Maximum atomic spin moment and maximum gap near the Fermi level of point defects in crystals that contain magnesium

Here I have collected maximum atomic spin moment and maximum gap near the Fermi level for 16 point defects in crystals that contain magnesium. All values were calculated with r2SCAN+rVV10, using the unnamed code. The structures used here come from earlier relaxations with r2SCAN.

```
crystal      crystal structure                        defect  max. spin moment of an atom (μB)  max. gap near the Fermi level (eV)
MgZn6Te2Se5                R3m    Fe-doped, cell of 42 atoms                             3.372                                 0.5
MgTi2O5                   Cmcm    Cu-doped, cell of 48 atoms                             0.696                                 1.3
MgZn4O5                 I4/mmm    Cu-doped, cell of 50 atoms                             0.662                                 0.7
Mg2HfGeO6                   R3  Ge vacancy, cell of 39 atoms                             0.634                                 3.6
Mg2InSbN4               Pmn2_1    Na-doped, cell of 64 atoms                             0.578                                 1.0
MgZnO2                    C2/m    Au-doped, cell of 24 atoms                             0.467                                 0.5
Mg2ZnO3                   P2/m    Au-doped, cell of 48 atoms                             0.447                                 1.1
Mg2CdSe3                    Cc    As-doped, cell of 36 atoms                             0.419                                 1.4
MgCo2O4                 spinel  Co vacancy, cell of 27 atoms                             0.370                                 0.2
MgSe                  wurtzite    Sb-doped, cell of 48 atoms                             0.347                                 1.7
MgV2O6                    Amm2     P-doped, cell of 36 atoms                             0.339                                 0.8
Mg2ZnHgO4                 Amm2  Mg vacancy, cell of 31 atoms                             0.333                                 1.0
Mg2Cd3Se5                I-4m2    Bi-doped, cell of 50 atoms                             0.292                                 0.9
MgZn3Te4                  Pmm2    Sb-doped, cell of 32 atoms                             0.284                                 0.6
Mg2AlAgTe4               I-42m    Sb-doped, cell of 40 atoms                             0.260                                 1.6
MgZnCd2TeS3                 Pm    Tl-doped, cell of 32 atoms                             0.163                                 0.6
```

The largest maximum atomic spin moment in the table belongs to Fe-doped MgZn6Te2Se5 (3.372 μB), the smallest to Tl-doped MgZnCd2TeS3 (0.163 μB). Across these crystals, the maximum gap near the Fermi level does not follow the maximum atomic spin moment in any obvious way. For the 4 entries that contain selenium, the mean maximum atomic spin moment is 1.107 μB. The remaining entries give 0.436 μB.